# Table of crystals of three elements with their density and longitudinal speed of sound

Here are 10 crystals of three elements with their density and longitudinal speed of sound. The values come from PBEsol calculations run in the unnamed code. The mean atomic mass isn't a calculated result. It follows directly from the formula.

| crystal | density (g/cm³) | longitudinal speed of sound (km/s) | mean atomic mass (u) |
|---|---|---|---|
| Pt6SiGe2 (P-6) | 16.6 | 4.01 | 149 |
| TiTaMo2 (Cmm2) | 10.9 | 5.29 | 105 |
| TaNb4Mo5 (P4/mmm) | 10.5 | 5.82 | 103 |
| CaMg2Bi2 (P-3m1) | 5.7 | 3.50 | 101 |
| VPtSi (half-Heusler) | 9.9 | 4.92 | 91 |
| MgZn5Se6 (Pmm2) | 5.0 | 4.38 | 69 |
| TaCo2N3 (C2/m) | 10.8 | 6.43 | 57 |
| Y3TiN4 (Cmmm) | 6.0 | 7.99 | 46 |
| VMnB2 (Amm2) | 6.3 | 9.31 | 32 |
| Al2GaN3 (Cmc2_1) | 4.3 | 9.06 | 28 |

There is a general tendency for the longitudinal speed of sound to be lower where the mean atomic mass is higher, with some exceptions. It doesn't hold for TaNb4Mo5 and MgZn5Se6. With 103 u against 69 u, TaNb4Mo5 has the higher mean atomic mass of the two, yet its longitudinal speed of sound (5.82 km/s) is higher than that of MgZn5Se6 (4.38 km/s).

For the 3 crystals that contain nitrogen, the mean longitudinal speed of sound is 7.83 km/s. For all the others it is 5.32 km/s. At the top end for longitudinal speed of sound is VMnB2 with 9.31 km/s. At the bottom is CaMg2Bi2 with 3.50 km/s.